### Densities of states near the Fermi level for a set of crystals that contain tantalum

The table below lists the densities of states near the Fermi level of 10 crystals that contain tantalum, calculated with SCAN in VASP. The structures used were not relaxed with the present method but had been relaxed earlier with PBEsol. The mean atomic mass in the table is not a result of the calculations but follows directly from the formula.

| crystal | structure | mean atomic mass (u) | DOS within 0.2 eV of the Fermi level (states/eV per atom) |
|---|---|---|---|
| TaNb2C3 | R32 | 67.1 | 0.758 |
| TaMoCN | P4/mmm | 75.7 | 0.579 |
| TaSO | Pmn2_1 | 76.3 | 0.453 |
| Ta3VWC5 | Imm2 | 83.8 | 0.430 |
| TaNb2CN2 | P-6m2 | 67.8 | 0.388 |
| TaNbSi2 | Pmm2 | 82.5 | 0.354 |
| HfTaN2 | P-6m2 | 96.9 | 0.313 |
| TaN | P6_3/mmc | 97.5 | 0.206 |
| TaN | wurtzite | 97.5 | 0.190 |
| TaWCN | P3m1 | 97.7 | 0.074 |

In terms of density of states near the Fermi level, TaNb2C3 comes out on top with 0.758 states/eV per atom, and TaWCN at the bottom with 0.074 states/eV per atom. Density of states near the Fermi level and mean atomic mass run roughly against each other: the crystals with a higher density of states near the Fermi level mostly have a lower mean atomic mass. An exception is found for TaSO and TaNb2CN2: TaSO has the higher density of states near the Fermi level of the two (0.453 states/eV per atom against 0.388 states/eV per atom), yet its mean atomic mass is higher (76.3 u against 67.8 u). Of the crystals listed, 6 contain nitrogen. Their mean density of states near the Fermi level is 0.292 states/eV per atom, against 0.499 states/eV per atom for the remainder.